Calculated Young's modulus and elastic constant C12 for crystals that contain barium

Below are the calculated Young's modulus and elastic constant C12 of 16 crystals that contain barium. The calculations used PBE as implemented in VASP 6.6.1.

| crystal | structure | Young's modulus (GPa) | C12 (GPa) |
|---|---|---|---|
| BaTi2PbO6 | Fm-3m | 246.8 | 111 |
| Ba2TiSnO6 | P4/mmm | 235.9 | 89 |
| BaZrO3 | cubic perovskite | 230.6 | 79 |
| Ba2ScTaO6 | P4/mmm | 228.6 | 84 |
| Ba2LaSbO6 | Fm-3m | 138.4 | 63 |
| Ba2TaBiO6 | Fm-3m | 136.1 | 65 |
| BaTiAl2O6 | R-3 | 135.3 | 77 |
| Ba2SnO4 | I4/mmm | 130.4 | 46 |
| BaMg2P2 | P-3m1 | 91.1 | 28 |
| BaNb2O6 | P-31m | 89.7 | 110 |
| Ba3Se2S | P-6m2 | 50.6 | 25 |
| BaSc2B2O7 | R32 | 46.4 | 49 |
| KBa4P3O | I4/mcm | 45.7 | 13 |
| BaYbPBr | R3m | 44.0 | 20 |
| BaGaAgF6 | P312 | 40.3 | 54 |
| BaZnSbF | P4/nmm | 35.4 | 28 |

The highest Young's modulus in the table belongs to BaTi2PbO6 (246.8 GPa), the lowest to BaZnSbF (35.4 GPa). There is a general tendency for a higher elastic constant C12 to go with a higher Young's modulus. The tendency does not hold for BaNb2O6 and Ba2LaSbO6. Although the elastic constant C12 of BaNb2O6 is higher (110 GPa compared with 63 GPa), its Young's modulus of 89.7 GPa is lower than the 138.4 GPa of Ba2LaSbO6. With elastic constants C12 of 111 GPa and 110 GPa, BaTi2PbO6 and BaNb2O6 are almost alike in this respect, but the Young's modulus is 246.8 GPa for BaTi2PbO6 and 89.7 GPa for BaNb2O6. Separating the table into crystals that contain titanium and those that do not gives mean Young's moduli of 206.0 GPa for the 3 in the first group and 100.6 GPa for the rest.